Crystals of space group P2/m: volume per atom and net spin moment per atom

For 6 crystals of space group P2/m we computed the volume per atom and net spin moment per atom at the PBE+U level in VASP. The results are given in the following table. The mean atomic mass in the table comes straight from the formula, not from the calculations.

| crystal | volume per atom (Å³) | mean atomic mass (u) | net moment per atom (μB) |
|---|---|---|---|
| Gd5In2Bi6 | 30.8 | 174.6 | 2.25 |
| Eu2Ag7Rh3 | 20.5 | 114.0 | 1.16 |
| RbCr2F7 | 16.9 | 32.2 | 0.00 |
| GdNiSi3 | 16.7 | 60.0 | 0.00 |
| Ba2Fe3O5 | 16.2 | 52.2 | 0.00 |
| Na5Ni9O16 | 10.4 | 30.0 | 0.17 |

The largest volume per atom in the table belongs to Gd5In2Bi6 (30.8 Å³), and the smallest to Na5Ni9O16 (10.4 Å³). Broadly speaking, the crystals whose mean atomic mass is higher are also the ones whose volume per atom is larger. The trend does not hold for GdNiSi3 and RbCr2F7. The mean atomic mass is 60.0 u for GdNiSi3 and 32.2 u for RbCr2F7, while the volume per atom is 16.7 Å³ for GdNiSi3, which is smaller than the 16.9 Å³ of RbCr2F7.